The table reports density, bulk modulus, volume per atom and formation energy for 15 crystals of three elements. These values were not measured but calculated, with MACE-MPA-0 in MACE 0.3.16.

```
crystal	structure	density (g/cm³)	bulk modulus (GPa)	volume per atom (Å³)	formation energy (eV/atom)
Al2Ga3Fe5	C2/m	7.1	124	12.698	-0.16
Co3Pt2Mo5	P4/mmm	12.5	280	13.956	-0.08
CuBiO3	R-3c	7.4	78	14.316	-0.92
LaScO3	P2/m	5.4	103	14.343	-3.52
CaZnO2	P-6m2	4.0	100	14.345	-2.17
LiBS2	I-42d	2.3	80	14.862	-0.82
TaNbAl6	C2	5.9	161	15.344	-0.39
Li6NiCl8	Fm-3m	2.3	32	18.165	-1.67
Li9Sb2As	Cmcm	2.8	33	18.556	-0.64
PdPtS2	P2/m	7.9	110	19.192	-0.43
Cu3AuSn4	P2/m	8.7	71	20.550	-0.06
Mg3Te2S	P-3m1	4.2	50	23.612	-0.96
MnGe3Te4	Cmmm	6.1	51	26.551	-0.11
Cd2TeSe	R3m	5.4	36	33.401	-0.55
RbPbBr3	cubic perovskite	4.1	20	43.051	-1.40
```

Values of the bulk modulus range from 20 GPa for RbPbBr3 to 280 GPa for Co3Pt2Mo5. An inverse relation between bulk modulus and volume per atom is seen: the crystals with a higher bulk modulus mostly show a smaller volume per atom. An exception to this tendency is provided by TaNbAl6 and CuBiO3: TaNbAl6 has the higher bulk modulus of the two (161 GPa against 78 GPa), yet its volume per atom (15.344 Å³) is larger than that of CuBiO3 (14.316 Å³).